## Films that contain gallium, ionisation energy and minimum direct gap

For 7 films that contain gallium I ran r2SCAN+D3(BJ) calculations in the unnamed plane-wave code to get the ionisation energy and minimum direct gap. The values are in the table. The structures are not relaxed at this level. I took them from an r2SCAN relaxation done beforehand.

| crystal | crystal structure | film | ionisation energy (eV) | minimum direct gap (eV) |
|---|---|---|---|---|
| LuGaO3(11-20) | R3c | 8.1 Å | 6.654 | 3.10 |
| Al2Ga2GeO8(001) | C2/m | 22.9 Å | 6.993 | 2.20 |
| Ga2O3(001) | C2/m | 16.9 Å | 7.064 | 1.77 |
| Sr2GaSbO6(100) | I4/m | 11.0 Å | 6.246 | 1.59 |
| AlGa3P2N2(010) | Cm | 5.3 Å | 5.553 | 1.23 |
| ScGa3C3(11-20) | P-6m2 | 6.9 Å | 3.818 | 0.74 |
| GaIn5N6(10-10) | P31m | 15.6 Å | 5.343 | 0.56 |

The minimum direct gap of LuGaO3(11-20), 3.10 eV, is the largest minimum direct gap here, while that of GaIn5N6(10-10), 0.56 eV, is the smallest minimum direct gap. Where the minimum direct gap is larger, the ionisation energy is usually higher too. The rule is not strict. LuGaO3(11-20) and Ga2O3(001) do not fit the trend: minimum direct gap 3.10 eV against 1.77 eV, yet ionisation energy 6.654 eV against 7.064 eV, so the ionisation energy of LuGaO3(11-20) is lower. I split the table: the 4 crystals that contain oxygen average 2.17 eV in minimum direct gap, the remaining ones 0.84 eV.